Entries: 8 films that contain gallium. Columns: density of states near the Fermi level and work function, as calculated with r2SCAN in VASP 6.6.1. Relaxation was done separately, with PBEsol, ahead of these calculations.

| crystal | crystal structure | film | DOS within 0.2 eV of the Fermi level (states/eV per atom) | work function (eV) |
|---|---|---|---|---|
| GaSbP6(11-20) | R3m | 10.9 Å | 0.16 | 4.79 |
| AlGaAu(110) | P4mm | 12.9 Å | 0.31 | 4.69 |
| Ga2Au(111) | antifluorite | 14.1 Å | 0.37 | 4.40 |
| GaSn2Bi3(001) | – | 10 Å, Ga at the surface | 0.45 | 4.24 |
| ZrGa3(100) | – | 10 Å, Ga at the surface | 0.54 | 4.27 |
| Zr5Ga9Cd6(100) | – | 10 Å, Cd at the surface | 0.58 | 4.16 |
| Zr3Ga2(100) | P4/mbm | 10.9 Å | 1.18 | 3.74 |
| Ti3Be2Ga(10-10) | P-3m1 | 7.3 Å | 1.18 | 3.82 |

In most cases a higher density of states near the Fermi level comes with a smaller work function. Not every pair follows this. For ZrGa3(100) the density of states near the Fermi level is 0.54 states/eV per atom, for GaSn2Bi3(001) it is 0.45 states/eV per atom, yet the work function of ZrGa3(100), at 4.27 eV, is larger than the 4.24 eV of GaSn2Bi3(001). The work function is largest for GaSbP6(11-20) and smallest for Zr3Ga2(100), at 4.79 eV and 3.74 eV.